The values below are calculated, not measured. They give the lattice parameter a, formation energy and density of 6 crystals of space group I-42d, from PBE+D3(BJ) runs in SIESTA.

| crystal | a (Å) | formation energy (eV/atom) | density (g/cm³) |
|---|---|---|---|
| AlCuSe2 | 5.625 | -0.527 | 4.70 |
| AlAgSe2 | 6.043 | -0.544 | 4.92 |
| CaGeN2 | 5.481 | -0.899 | 4.41 |
| SnS2 | 5.465 | -0.444 | 3.83 |
| SiS2 | 5.278 | -0.863 | 2.45 |
| AlAgS2 | 5.743 | -0.824 | 3.91 |

As a rule, the lattice parameter a is larger where the density is higher. The rule does not always hold. Among the departures from this tendency is AlCuSe2. Its density of 4.70 g/cm³ exceeds the 3.91 g/cm³ of AlAgS2, whereas its lattice parameter a (5.625 Å) is smaller than the 5.743 Å found for AlAgS2. The density averages 3.40 g/cm³ over the 3 crystals that contain sulfur. Over the other crystals it averages 4.68 g/cm³.